### Crystals of space group P3m1: basal-plane lattice thermal conductivity at 300 K, maximum zone-centre phonon frequency without LO shift and mean nearest-neighbour distance

Below are 11 crystals of space group P3m1 with their basal-plane lattice thermal conductivity at 300 K, maximum zone-centre phonon frequency without LO shift and mean nearest-neighbour distance. The values come from r2SCAN calculations run in the unnamed plane-wave code.

| crystal | basal-plane lattice thermal conductivity at 300 K (W/(m K)) | max. phonon at Γ, no LO shift (cm⁻¹) | mean nearest-neighbour distance (Å) |
|---|---|---|---|
| MgHg2Te3 | 1.6 | 247.99 | 2.823 |
| AlIn3Sb4 | 12.8 | 308.45 | 2.773 |
| ZnCd2Te3 | 4.5 | 178.35 | 2.743 |
| Si7Sn5 | 22.1 | 456.37 | 2.519 |
| MgZn3Se4 | 13.9 | 320.74 | 2.465 |
| Al6SbAs4P | 48.0 | 435.76 | 2.459 |
| Al6SbAs3P2 | 44.7 | 449.08 | 2.438 |
| Ga6Sb2AsP3 | 24.4 | 365.68 | 2.422 |
| Ga3SbP2 | 27.9 | 365.64 | 2.402 |
| Al5GaP6 | 67.0 | 486.83 | 2.370 |
| Ga2BSbAs2 | 45.2 | 605.27 | 2.298 |

Among these crystals, MgHg2Te3 has the largest mean nearest-neighbour distance (2.823 Å) and Ga2BSbAs2 the smallest mean nearest-neighbour distance (2.298 Å). As a rule here, the basal-plane lattice thermal conductivity at 300 K is lower in crystals whose mean nearest-neighbour distance is larger. Not every crystal fits. Al6SbAs4P has the larger mean nearest-neighbour distance (2.459 Å, against 2.402 Å for Ga3SbP2) but the higher basal-plane lattice thermal conductivity at 300 K (48.0 W/(m K), against 27.9 W/(m K)). The mean nearest-neighbour distance of MgZn3Se4 is 2.465 Å, close to the 2.459 Å of Al6SbAs4P. The basal-plane lattice thermal conductivity at 300 K, however, is 13.9 W/(m K) for MgZn3Se4 and 48.0 W/(m K) for Al6SbAs4P.